**Oxygen vacancies and their computed outward shift of the neighbours, defect formation energy and maximum shift of a host atom**

The outward shift of the neighbours, defect formation energy and maximum shift of a host atom shown in the table for 7 oxygen vacancies are not measured but computed, using SevenNet-l3i5 as implemented in SevenNet.

```
crystal    crystal structure                                                     defect  mean outward shift of neighbours (Å)  defect formation energy (eV)  max. shift of a host atom (Å)
BaAl5O9             P6_3/mmc                  O vacancy (site 3 of 3), cell of 29 atoms                                  0.18                           1.6                          0.256
TiIrO4               P-42_1m        O vacancy (next to 1 Ir and 2 Ti), cell of 23 atoms                                  0.15                           2.9                          0.276
GeSn3O8                 Immm                  O vacancy (site 2 of 3), cell of 23 atoms                                 -0.01                           3.9                          0.225
NbAlPb2O6             P4/mmm        O vacancy (next to 1 Al and 1 Nb), cell of 29 atoms                                  0.14                           4.4                          0.213
Li2TaNbO6               Amm2  O vacancy (next to 1 Li, 1 Nb and 1 Ta), cell of 29 atoms                                  0.18                           5.1                          0.347
TaNbP2O10               P4mm                  O vacancy (site 3 of 4), cell of 27 atoms                                  0.26                           6.1                          0.257
ZrHf3O8                 Pmm2                  O vacancy (site 6 of 6), cell of 23 atoms                                 -0.03                           6.3                          0.126
```

A general trend links the two properties, in that a larger outward shift of the neighbours usually comes with a larger maximum shift of a host atom. Compare the O vacancy in BaAl5O9 with the O vacancy in TiIrO4: the O vacancy in BaAl5O9 has the larger outward shift of the neighbours, 0.18 Å against 0.15 Å, while its maximum shift of a host atom of 0.256 Å is smaller than the 0.276 Å of the O vacancy in TiIrO4. The maximum shift of a host atom ranges from 0.126 Å for the O vacancy in ZrHf3O8 up to 0.347 Å for the O vacancy in Li2TaNbO6, so these two crystals mark the smallest and the largest maximum shift of a host atom in the table. Each defect here is neutral, and its energy is calculated for atoms exchanged with the pure elements.